Using r2SCAN in VASP 6.6.1, we calculated the change in volume per atom, distance to the site's neighbours and substitution energy of 13 molybdenum-doped crystals, and the results are collected in the table below.

| crystal | crystal structure | defect | change in volume (%) | mean distance to neighbours (Å) | substitution energy (eV) |
|---|---|---|---|---|---|
| TaCr2 | cubic Laves | Mo-doped, cell of 24 atoms | 1.6 | 2.508 | 0.166 |
| SrTiO3 | cubic perovskite | Mo-doped, cell of 40 atoms | 0.7 | 1.965 | 4.283 |
| V | bcc | Mo-doped, cell of 32 atoms | 0.5 | 2.595 | -0.350 |
| Ir | fcc | Mo-doped, cell of 27 atoms | 0.2 | 2.697 | -1.613 |
| Ir3W | P6_3/mmc | Mo-doped, cell of 24 atoms | -0.1 | 2.739 | -0.006 |
| InN | wurtzite | Mo-doped, cell of 36 atoms | -0.1 | 2.004 | 0.662 |
| Ti2Cu | I4/mmm | Mo-doped, cell of 27 atoms | -0.4 | 2.799 | 0.916 |
| TaAgS3 | Cmcm | Mo-doped, cell of 30 atoms | -0.9 | 2.542 | 2.094 |
| NbSi2 | P6_422 | Mo-doped, cell of 27 atoms | -1.0 | 2.676 | 0.388 |
| ZrTi2 | P-6m2 | Mo-doped, cell of 36 atoms | -1.0 | 2.912 | 0.128 |
| ZrTa4C5 | R-3m | Mo-doped, cell of 40 atoms | -1.1 | 2.276 | 2.573 |
| HfB2 | P6/mmm | Mo-doped, cell of 24 atoms | -1.6 | 2.484 | 2.409 |
| Hf2S | P6_3/mmc | Mo-doped, cell of 24 atoms | -1.6 | 2.496 | 2.109 |

For substitution energy, Mo-doped SrTiO3 sits at the upper end of the table with 4.283 eV and Mo-doped Ir at the lower end with -1.613 eV. On the whole, crystals with a higher substitution energy have a smaller distance to the site's neighbours, though the rule is not strict. One pair that breaks the pattern is Mo-doped Ti2Cu and Mo-doped V. Although Mo-doped Ti2Cu has a higher substitution energy (0.916 eV, compared with -0.350 eV for Mo-doped V), its distance to the site's neighbours is larger (2.799 Å, compared with 2.595 Å).

All defects considered are neutral. Their energies are given for atoms swapped with the pure elements.